The table below lists 12 crystals of space group P4mm with their formation energy and net spin moment per atom. All values were calculated with LDA in VASP 6.6.1.

```
crystal,formation energy (eV/atom),net moment per atom (μB)
MnFeNiPt,-0.0368,0.00
Co2PdSi3,-0.5175,0.01
Co3Ni3Sb2,-0.1120,0.08
Co3Pd3Sb2,-0.1564,0.16
TaNbCr2CN3,-0.8077,0.43
Mn2Al2SiPb,0.0225,0.45
CoNiCu2,0.0450,0.46
Mn2Al2GePb,0.0459,0.51
Mn2Al2SnPb,0.0563,0.51
MnFe3CoNi,-0.0301,0.55
Fe3CoNiPd,0.1171,1.76
Fe3CoNiPt,0.0645,1.76
```

Crystals with a larger net spin moment per atom tend to have a higher formation energy as well, though not in every case. The tendency does not hold for TaNbCr2CN3 and MnFeNiPt. The net spin moment per atom of TaNbCr2CN3 is 0.43 μB and that of MnFeNiPt is 0.00 μB, but the formation energy of TaNbCr2CN3 (-0.8077 eV/atom) is lower than that of MnFeNiPt (-0.0368 eV/atom). The mean net spin moment per atom is 1.02 μB for the 4 crystals that contain iron and 0.33 μB for all others.